**Table of net spin moment per atom, density of states near the Fermi level and degree of spin polarisation near the Fermi level for crystals of space group P-4m2**

The table lists the net spin moment per atom, density of states near the Fermi level and degree of spin polarisation near the Fermi level of 8 crystals of space group P-4m2, calculated with PBE in VASP. Before these calculations, all structures had been relaxed with PBEsol. The mean atomic mass is given for reference. It comes from the formula, not from the calculations.

| crystal | net moment per atom (μB) | DOS within 0.2 eV of the Fermi level (states/eV per atom) | mean atomic mass (u) | degree of spin polarisation (%) |
|---|---|---|---|---|
| RbCrCuN2 | 0.4 | 0.33 | 45.80 | 76 |
| TiTaO4 | 0.2 | 0.71 | 48.80 | 83 |
| Fe2Co3Pd3 | 1.5 | 0.72 | 75.97 | 63 |
| Fe2Co3Ni3 | 1.5 | 0.74 | 58.07 | 57 |
| Fe2Co3Pt3 | 1.5 | 0.82 | 109.22 | 47 |
| NbCo3Cu3Ru | 0.5 | 0.93 | 70.18 | 43 |
| NbCo3Cu3Os | 0.4 | 1.04 | 81.32 | 20 |
| Co2Ni3Ru3 | 0.5 | 1.48 | 74.64 | 21 |

Crystals with a higher density of states near the Fermi level mostly have a lower degree of spin polarisation near the Fermi level. The tendency does not hold for TiTaO4 and RbCrCuN2. Although TiTaO4 has the higher density of states near the Fermi level, 0.71 states/eV per atom against 0.33 states/eV per atom, its degree of spin polarisation near the Fermi level of 83 % is higher than the 76 % of RbCrCuN2. For Fe2Co3Ni3 57 %, Fe2Co3Pd3 63 %, Fe2Co3Pt3 47 %, where one element moves down its group, the degree of spin polarisation near the Fermi level rises at some steps and falls at others. TiTaO4 has the highest degree of spin polarisation near the Fermi level in the table, 83 %, and NbCo3Cu3Os the lowest, 20 %.